The following table brings together 13 films that contain cobalt, with density of states near the Fermi level and work function for each, as calculated with PBE in the program SIESTA. The structures themselves were not optimized in this step but had already been relaxed with PBEsol.

```
crystal          crystal structure                    film  DOS within 0.2 eV of the Fermi level (states/eV per atom)  work function (eV)
TaCo2Cu(11-20)                P3m1                   5.3 Å                                                       1.10                 4.0
Co3B2C(010)                      –  11 Å, C at the surface                                                       0.64                 4.1
CoNiSbI(11-20)                P3m1                   3.9 Å                                                       0.99                 4.1
LaCo2P2(101)                I4/mmm                   3.5 Å                                                       0.94                 4.2
Al3CoNi2(10-10)              P-3m1                  14.0 Å                                                       0.61                 4.2
ZrCo2Si2(100)               I4/mmm                   3.7 Å                                                       0.90                 4.3
AlFe2Co(110)                P4/mmm                   5.7 Å                                                       1.04                 4.4
Co3NiSi4(001)                    –  9 Å, Ni at the surface                                                       0.47                 4.5
CoNi2Pd2(110)                 I4mm                   7.4 Å                                                       1.44                 4.6
Co3Ru2Si5(110)              P4/mmm                   8.1 Å                                                       0.50                 4.7
AlCo2Pt(110)                  Pmmm                   6.4 Å                                                       1.24                 4.7
MnCoNiPt(110)                 Pmm2                   8.5 Å                                                       1.03                 4.8
MnCoS2(10-10)                P-3m1                   8.5 Å                                                       0.63                 4.9
```

Of all the crystals listed, CoNi2Pd2(110) has the highest density of states near the Fermi level, namely 1.44 states/eV per atom, and Co3NiSi4(001) the lowest, namely 0.47 states/eV per atom. The work function and the density of states near the Fermi level show no clear connection in this table.